**Worked example: band gaps of crystals of space group P31m**

Below you will find 10 crystals of space group P31m, together with their band gaps. These numbers were calculated using VASP and mBJ. Note for beginners: the structures were not relaxed with the same method. That step was done beforehand with PBEsol. Bear in mind that the mean atomic mass needs no calculation of this kind, since it comes straight from the formula.

| crystal | mean atomic mass (u) | band gap (eV) |
|---|---|---|
| Zn3Hg3TeSe5 | 110.0 | 1.01 |
| Al5InAs6 | 58.3 | 2.21 |
| Zn3Hg3Te5Se | 126.2 | 0.87 |
| Al3Ga2BAs6 | 56.7 | 1.41 |
| MgZn5O6 | 37.3 | 2.98 |
| AlGa2In3N6 | 49.6 | 1.62 |
| InB5N6 | 21.1 | 5.51 |
| Al2Ga3InSb6 | 92.4 | 0.62 |
| Na6S5O | 26.2 | 2.07 |
| Ga3B3As5N | 52.5 | 1.68 |

The band gap ranges from 0.62 eV for Al2Ga3InSb6 up to 5.51 eV for InB5N6. Broadly speaking, where the mean atomic mass is higher, the band gap is smaller. Compare Al5InAs6 with AlGa2In3N6. Although Al5InAs6 has the higher mean atomic mass of the two (58.3 u and 49.6 u), its band gap of 2.21 eV is larger than the 1.62 eV of AlGa2In3N6. The 3 crystals that contain nitrogen have a mean band gap of 2.94 eV, while the rest have a mean of 1.60 eV.